**Calculated density, longitudinal speed of sound and bulk modulus of crystals that contain magnesium**

For 15 crystals that contain magnesium, the density, longitudinal speed of sound and bulk modulus were calculated with PET-MAD-S 1.6 in UPET 0.3.1, and the results are collected in the table.

\begin{tabular}{lrrrr}
\hline
crystal & structure & density (g/cm³) & longitudinal speed of sound (km/s) & bulk modulus (GPa) \\
\hline
Mg2InAgSe4 & I-42m & 4.5 & 3.87 & 47.19 \\
MgZnH3F & Cm & 3.1 & 5.79 & 64.84 \\
NaMgF3 & Pnma & 3.1 & 6.73 & 79.40 \\
MgHg4Se5 & I-4m2 & 7.0 & 3.02 & 46.25 \\
Mg3Al2S6 & Pnnm & 2.4 & 6.11 & 53.06 \\
MgZn2SeS2 & P3m1 & 3.8 & 5.14 & 64.10 \\
Mg3SbAs & P2/c & 3.8 & 4.42 & 49.29 \\
La4Mg3Zn & Im-3m & 4.7 & 3.39 & 34.26 \\
MgIn2O4 & spinel & 5.9 & 6.28 & 150.26 \\
MgZnHg6Se2S6 & Cm & 6.6 & 3.33 & 53.84 \\
K3Mg2CdF9 & P-3m1 & 3.6 & 5.86 & 73.26 \\
Mg2AgAu & P4/mmm & 8.3 & 3.78 & 77.91 \\
MgSnAsP & R3m & 3.9 & 4.53 & 51.76 \\
Li2MgPb & P6\_3/mmc & 4.5 & 3.55 & 28.89 \\
Mg2SeS & Cm & 2.7 & 5.32 & 52.25 \\
\hline
\end{tabular}

Among these crystals, the longitudinal speed of sound is highest for NaMgF3 and lowest for MgHg4Se5, at 6.73 km/s and 3.02 km/s respectively. As a rule, a higher longitudinal speed of sound goes with a lower density, though the pattern is not strict. The trend does not hold everywhere. Compared with Mg3SbAs, MgIn2O4 has a higher longitudinal speed of sound (6.28 km/s against 4.42 km/s), but its density is higher (5.9 g/cm³ against 3.8 g/cm³). Of the crystals listed, 3 contain fluorine. Their mean longitudinal speed of sound is 6.13 km/s, while that of the others is 4.40 km/s.